Volume per atom and net spin moment per atom in a set of crystals that contain titanium

The table lists the volume per atom and net spin moment per atom of 17 crystals that contain titanium, calculated with PBEsol in VASP 6.6.1.

| crystal | volume per atom (Å³) | net moment per atom (μB) |
|---|---|---|
| TiMnSi2 (Pmn2_1) | 12.84 | 0.227 |
| Ti2TaVSe8 (Cmm2) | 21.68 | 0.120 |
| TiRuPb2O6 (I4/m) | 12.07 | 0.197 |
| HfTi2MoO8 (Cmm2) | 11.07 | 0.167 |
| TiCu2Au (P4/mmm) | 14.04 | 0.126 |
| TiMnB2O6 (R-3) | 9.33 | 0.500 |
| TiIrO3 (R3c) | 10.55 | 0.173 |
| HfTiCrN3 (Imm2) | 9.82 | 0.330 |
| Ti2Ta3Sn2C3 (P3m1) | 17.26 | 0.092 |
| TiNb2Co7Mo3 (R3m) | 12.57 | 0.046 |
| TiAgPt2 (P4/mmm) | 15.26 | 0.171 |
| TiVO4 (Pnc2) | 9.86 | 0.167 |
| TiAl8CoNi4 (P2/m) | 13.49 | 0.066 |
| TiAlO3 (R-3) | 9.49 | 0.200 |
| Ca6Ti2ZnCoO12 (R32) | 11.76 | 0.136 |
| SrYTiB2O7 (R3) | 16.75 | 0.082 |
| Ti3TaN4 (Pmm2) | 9.85 | 0.170 |

TiMnB2O6 has the largest net spin moment per atom in the table, 0.500 μB, and TiNb2Co7Mo3 has the smallest, 0.046 μB. Crystals with a larger volume per atom mostly have a smaller net spin moment per atom. TiMnSi2 and TiVO4 break the pattern. The volume per atom is 12.84 Å³ for TiMnSi2 and 9.86 Å³ for TiVO4, yet the net spin moment per atom of TiMnSi2, 0.227 μB, is larger than the 0.167 μB of TiVO4. Grouping the crystals shows that the 3 which contain cobalt reach a mean net spin moment per atom of 0.083 μB, against 0.194 μB for the others. The volume per atom is almost equal for TiMnB2O6 and TiAlO3, at 9.33 Å³ and 9.49 Å³, while the net spin moment per atom differs clearly, at 0.500 μB and 0.200 μB.